# Results for crystals that contain silver: densities of states near the Fermi level

We computed the densities of states near the Fermi level of 11 crystals that contain silver at the PBEsol level in FLEUR MaX-R8.1, and the table gathers the values. Before the calculations reported here, each structure was relaxed with r2SCAN. The mean atomic mass needs no calculation beyond the formula of each crystal.

| crystal | DOS within 0.2 eV of the Fermi level (states/eV per atom) | mean atomic mass (u) |
|---|---|---|
| Al2Cu3Ag (P3m1) | 0.31 | 59 |
| Ga2Cu3Ag (P3m1) | 0.30 | 73 |
| Cu2Ag (P4/nmm) | 0.31 | 78 |
| Cu2Ag (P-3m1) | 0.30 | 78 |
| NiCu4AgSn2 (Pm) | 0.39 | 82 |
| Ni2AgSn (Heusler) | 0.57 | 86 |
| CoCuAgSn (Pmmm) | 0.66 | 87 |
| In2Cu3Ag (P3m1) | 0.33 | 88 |
| Ni3Ag3Sn2 (Pm) | 0.53 | 92 |
| Cu3Ag3Sn2 (P-6m2) | 0.27 | 94 |
| InAg2Au (P4/mmm) | 0.29 | 132 |

Looking at the density of states near the Fermi level, the largest value belongs to CoCuAgSn (0.66 states/eV per atom) and the smallest to Cu3Ag3Sn2 (0.27 states/eV per atom). In this table, the mean atomic mass shows no clear dependence on the density of states near the Fermi level. For Al2Cu3Ag 0.31 states/eV per atom, Ga2Cu3Ag 0.30 states/eV per atom, In2Cu3Ag 0.33 states/eV per atom, which differ only in one element taken further down the same group, the density of states near the Fermi level follows no single direction. Splitting the table, we find a mean density of states near the Fermi level of 0.48 states/eV per atom for the 5 crystals that contain tin and of 0.31 states/eV per atom for all others.